Computed values of density of states near the Fermi level and work function for films that contain carbon

My calculations with r2SCAN in the unnamed code gave the density of states near the Fermi level and work function of the 6 films that contain carbon shown in the table. The crystal structures used here had already been relaxed with LDA.

| crystal | crystal structure | film | DOS within 0.2 eV of the Fermi level (states/eV per atom) | work function (eV) |
|---|---|---|---|---|
| SiGe2C(11-20) | R3m | 8.8 Å | 0.263 | 4.6 |
| Si3Ge3Sn2C2(11-20) | R3m | 5.6 Å | 0.285 | 4.8 |
| TaNbC2(11-20) | P-6m2 | 9.2 Å | 0.303 | 4.0 |
| Hf4CN2(100) | I4/mmm | 8.9 Å | 0.365 | 2.9 |
| Nb2CN(10-10) | R-3m | 5.4 Å | 0.408 | 4.2 |
| ZrHfC(100) | Pmn2_1 | 6.6 Å | 0.654 | 3.1 |

At the top of the range for work function is Si3Ge3Sn2C2(11-20) with 4.8 eV, and at the bottom is Hf4CN2(100) with 2.9 eV. There is a rough trend in the table. The crystals with a higher density of states near the Fermi level usually have a smaller work function. I noticed at least one case that does not fit. With 0.285 states/eV per atom, the density of states near the Fermi level of Si3Ge3Sn2C2(11-20) is higher than the 0.263 states/eV per atom of SiGe2C(11-20), but the work function of Si3Ge3Sn2C2(11-20) is larger, at 4.8 eV against 4.6 eV.